### Results for films with (0001) faces: work function and mean nearest-neighbour distance

Calculations with PBEsol in VASP 6.6.1 have given us the work function and mean nearest-neighbour distance of 10 films with (0001) faces, which are set out in the table below.

| crystal | crystal structure | film | work function (eV) | mean nearest-neighbour distance (Å) |
|---|---|---|---|---|
| Mg2InAu(0001) | – | 8 Å, In at the surface | 3.886 | 2.74 |
| Te(0001) | P3_121 | 15.9 Å | 4.465 | 2.85 |
| Pd(0001) | hcp | 4.6 Å | 5.352 | 2.72 |
| LuAl3(0001) | P6_3/mmc | 4.6 Å | 3.606 | 2.75 |
| In(0001) | P6_3/mmc | 13.6 Å | 3.980 | 3.28 |
| In2Ni2Si(0001) | – | 11 Å, Si at the surface | 5.021 | 2.48 |
| Li(0001) | – | 10 Å, Li at the surface | 3.388 | 2.98 |
| Rh(0001) | hcp | 8.8 Å | 5.392 | 2.63 |
| Zn(0001) | – | 7 Å, Zn at the surface | 4.507 | 2.61 |
| Cu(0001) | hcp | 4.2 Å | 4.907 | 2.49 |

Of all the entries, Rh(0001) shows the largest work function, namely 5.392 eV, and Li(0001) the smallest, namely 3.388 eV. There is a general tendency for the work function to be smaller where the mean nearest-neighbour distance is larger, even if not every crystal follows it. The comparison between Te(0001) and Mg2InAu(0001) runs the other way. Although the mean nearest-neighbour distance of Te(0001) is larger, at 2.85 Å against 2.74 Å, its work function is larger, at 4.465 eV against 3.886 eV. Pd(0001) and LuAl3(0001) have almost the same mean nearest-neighbour distance (2.72 Å and 2.75 Å), yet their work function differs clearly, at 5.352 eV and 3.606 eV.